### Calculated elastic constant C11, minimum optical phonon frequency and elastic constant C13 of crystals that contain silicon

The table below lists the elastic constant C11, minimum optical phonon frequency and elastic constant C13 of 17 crystals that contain silicon. All values were calculated with PBEsol in the unnamed code.

```
crystal               C11 (GPa)  min. optical phonon at Γ (cm⁻¹)  C13 (GPa)
VMoSiC (P3m1)               335                              210        166
TaSiN2 (P3m1)               448                              189        170
HfNbSi2 (R-3m)              219                              140        124
TaWSiC (P3m1)               360                              135        187
Zr2NbSi2 (P4/mbm)           322                              128        102
Ti2PdSi2 (P4/mbm)           306                              111        118
Lu2CdSiO6 (R-3)             293                              103         64
VMoSi2C4 (P3m1)             352                               97        157
Zn2SiGeP4 (I-4)             137                               97         64
Mg2SiGeSe6 (R3)             111                               88         38
Ti2Si3C5 (P3m1)             366                               87        116
CaLa2SiO6 (R-3)             251                               86        102
Si14GeSn (P-42m)            145                               82         59
K2La2Si3O10 (I4/mmm)        255                               77         75
Mo3SiC2 (P6_3/mmc)          400                               67        206
ZrHfSi2S8 (I-4m2)           154                              −56         62
ZrCo6Si6 (P6/mmm)           387                              −97        124
```

The elastic constant C11 ranges from 111 GPa for Mg2SiGeSe6 to 448 GPa for TaSiN2. The table shows a tendency for the elastic constant C11 to grow as the elastic constant C13 grows.

The tendency does not hold for HfNbSi2 and Zr2NbSi2: HfNbSi2 has the higher elastic constant C13, 124 GPa against 102 GPa, but a lower elastic constant C11, 219 GPa against 322 GPa. VMoSiC and Ti2Si3C5 likewise do not follow the tendency. With 166 GPa, VMoSiC has a higher elastic constant C13 than Ti2Si3C5, which reaches 116 GPa. The elastic constant C11 of VMoSiC is nonetheless lower, at 335 GPa against 366 GPa. A negative value in this table denotes an imaginary phonon frequency. An imaginary frequency indicates that the structure is not stable in this form.